### Single layers compared by mean nearest-neighbour distance and effective electron mass

Using SIESTA with LDA, we obtained the mean nearest-neighbour distance and effective electron mass of 7 single layers, listed in the table below.

```
crystal   mean nearest-neighbour distance (Å)  electron mass (mₑ)
In6Se5S                                  2.60                 0.2
MoS2                                     2.39                 0.5
MgSnS2                                   2.48                 0.3
BaBi2Te4                                 3.16                 0.1
ZrNCl                                    2.31                 0.6
CdSn3O4                                  2.19                 2.4
Bi2TeSe2                                 2.93                 0.1
```

In most pairs of crystals, the one with the larger mean nearest-neighbour distance has the smaller effective electron mass. The mean nearest-neighbour distance spans from 2.19 Å for CdSn3O4 to 3.16 Å for BaBi2Te4.